Defect formation energy, maximum shift of a host atom and outward shift of the neighbours computed for point defects in crystals that contain zirconium

The table below lists the defect formation energy, maximum shift of a host atom and outward shift of the neighbours of 11 point defects in crystals that contain zirconium, all calculated with MACE-MPA-0 in MACE 0.3.16.

```
crystal        crystal structure                                             defect  defect formation energy (eV)  max. shift of a host atom (Å)  mean outward shift of neighbours (Å)
Zr3GeO8                    I-42m                Zr-on-Ge antisite, cell of 48 atoms                        -4.194                          0.210                                   0.2
Zr2HfN3                    P-3m1  Hf-on-Zr antisite (site 2 of 2), cell of 36 atoms                        -0.194                          0.030                                   0.0
Zr4C3N                     Pm-3m                        C vacancy, cell of 31 atoms                         1.137                          0.095                                   0.1
Zr6CN3                        R3    C-on-N antisite (site 3 of 3), cell of 30 atoms                         1.711                          0.021                                   0.0
ZrHf2Si3N8                    P1          N vacancy (site 8 of 8), cell of 27 atoms                         2.270                          0.270                                   0.0
ZrHf5N6                     P2/m         Hf vacancy (site 1 of 3), cell of 23 atoms                         2.370                          0.100                                   0.1
ZrO2                        C2/m          O vacancy (site 2 of 4), cell of 35 atoms                         5.570                          0.146                                   0.1
Zr2HfTiSi4O16                 C2          O vacancy (site 3 of 8), cell of 23 atoms                         5.704                          0.149                                  -0.1
Zr3HfO8                     Amm2          O vacancy (site 3 of 6), cell of 23 atoms                         5.730                          0.152                                   0.0
ZrHf3O8                       P1          O vacancy (site 7 of 8), cell of 23 atoms                         6.160                          0.157                                   0.1
Ba2ZrSnO6                  Fm-3m                       Ba vacancy, cell of 39 atoms                         7.468                          0.108                                   0.1
```

Across the table, the defect formation energy ranges from -4.194 eV for the Zr-on-Ge antisite in Zr3GeO8 to 7.468 eV for the Ba vacancy in Ba2ZrSnO6. We see no clear connection between the defect formation energy and the maximum shift of a host atom among these crystals. All defects are taken as neutral, with energies referred to atoms exchanged with the pure elements.